Here we have 9 crystals of space group Fm-3m, and for each of them the formation energy and band gap as calculated with LDA. The calculations were run in CP2K.

```
crystal     formation energy (eV/atom)  band gap (eV)
KSbF6                           −2.513           4.99
BiF3                            −2.332           3.94
K2SnCl6                         −1.676           1.92
Rb2AgSbCl6                      −1.427           0.85
ZrB12                           −0.233           0.00
Cs2SnI6                         −1.311           0.00
Ca3Al                           −0.064           0.00
Rb2BiAsO6                       −1.235           0.00
Mg2CdH6                          0.228           0.00
```

The formation energy and the band gap tend to run against each other. Where the formation energy is higher, the band gap is mostly smaller. The highest formation energy in the table belongs to Mg2CdH6, at 0.228 eV/atom, and the lowest to KSbF6, at −2.513 eV/atom.